# Point defects in crystals that contain aluminium: gap between filled and empty levels, defect formation energy and outward shift of the neighbours

This table gives gap between filled and empty levels, defect formation energy and outward shift of the neighbours for 6 point defects in crystals that contain aluminium. None of these values are measured. They come from PBEsol calculations carried out in Quantum ESPRESSO 7.5.

| crystal | crystal structure | defect | gap between filled and empty levels (eV) | defect formation energy (eV) | mean outward shift of neighbours (Å) |
|---|---|---|---|---|---|
| Al8SbAs7 | Pm | Al-on-As antisite (site 6 of 7), cell of 32 atoms | 0.00 | 3.5 | 0.091 |
| AlGaInN3 | P3m1 | Ga-on-Al antisite (site 2 of 2), cell of 36 atoms | 0.75 | 1.7 | 0.049 |
| AlGa2InO6 | R3 | Ga vacancy (site 1 of 2), cell of 39 atoms | 0.00 | 9.0 | 0.171 |
| Al2PN | R3m | P-on-Al antisite (4-fold site), cell of 28 atoms | 0.00 | 1.6 | -0.214 |
| AlInO3 | P6_3/mmc | Al vacancy, cell of 29 atoms | 0.00 | 12.0 | 0.190 |
| AlBN2 | P3m1 | B-on-Al antisite (site 2 of 2), −2% biaxial strain in the (0001) plane, cell of 32 atoms | 3.47 | -0.3 | -0.186 |

Crystals with a higher defect formation energy mostly have a larger outward shift of the neighbours as well, though this is a tendency and not a strict rule. Compare the P-on-Al antisite in Al2PN with the B-on-Al antisite in AlBN2. Although the P-on-Al antisite in Al2PN has the higher defect formation energy (1.6 eV versus -0.3 eV), its outward shift of the neighbours of -0.214 Å is smaller than the -0.186 Å of the B-on-Al antisite in AlBN2.

The Al vacancy in AlInO3 has the largest outward shift of the neighbours in the table (0.190 Å), and the P-on-Al antisite in Al2PN the smallest (-0.214 Å). Averaged over the 3 crystals that contain nitrogen, the outward shift of the neighbours is -0.117 Å. For the remaining crystals the mean is 0.151 Å.